**Computed maximum zone-centre phonon frequency without LO shift and elastic constant C44 of selected crystals that contain antimony**

For 14 crystals that contain antimony, the maximum zone-centre phonon frequency without LO shift and elastic constant C44 were calculated with PET-MAD-S 1.6 using UPET, and the results are given below.

| crystal | max. phonon at Γ, no LO shift (cm⁻¹) | C44 (GPa) |
|---|---|---|
| Al2SbP (P3m1) | 403.65 | 28 |
| BSbAsP (R3m) | 798.46 | 7 |
| ScVSbP (P6_3mc) | 390.19 | 98 |
| CdAg4Sb2 (R-3m) | 136.86 | 3 |
| InBSb2 (P-4m2) | 509.35 | 41 |
| AlGa4InSb6 (P3m1) | 319.78 | 22 |
| Li5Sb (R32) | 379.33 | 14 |
| PtSbAs (P2_13) | 240.28 | 56 |
| Al4GaSbAs4 (R3m) | 380.36 | 34 |
| Ga2InSb2N (I-4m2) | 391.43 | 9 |
| Ca3Ag3SbP2 (P-6) | 240.99 | 40 |
| Ga4Sb2AsP (P-42m) | 312.91 | 47 |
| Ca2SbCl (P3m1) | 238.91 | 2 |
| AlSb (wurtzite) | 327.61 | 21 |

No clear connection between the elastic constant C44 and the maximum zone-centre phonon frequency without LO shift can be seen in this table. Not all of these crystals are known to be makeable, since some exist only on paper, and calculations of this kind do not settle the question.